r2SCAN calculations performed in VASP provide the maximum atomic spin moments of the 6 crystals of three elements collected here. The crystal structures used here had previously been relaxed with PBE. The mean atomic mass is included for reference. It is derived from the formula rather than from the calculations.

\begin{tabular}{lrrr}
\hline
crystal & structure & mean atomic mass (u) & max. spin moment of an atom (μB) \\
\hline
Fe5Pt2Os & Cmmm & 107 & 3.045 \\
GdY2Fe9 & R3m & 70 & 6.483 \\
CsMn2P2 & I4/mmm & 61 & 2.259 \\
Sr2CrO4 & I4/mmm & 42 & 2.012 \\
MnMoO4 & Cmmm & 36 & 3.759 \\
FeAsO4 & Cmcm & 32 & 4.157 \\
\hline
\end{tabular}

Within this set, the maximum atomic spin moment gives no useful indication of the mean atomic mass. The 3 crystals that contain iron have a mean maximum atomic spin moment of 4.562 μB, compared with 2.677 μB for the others.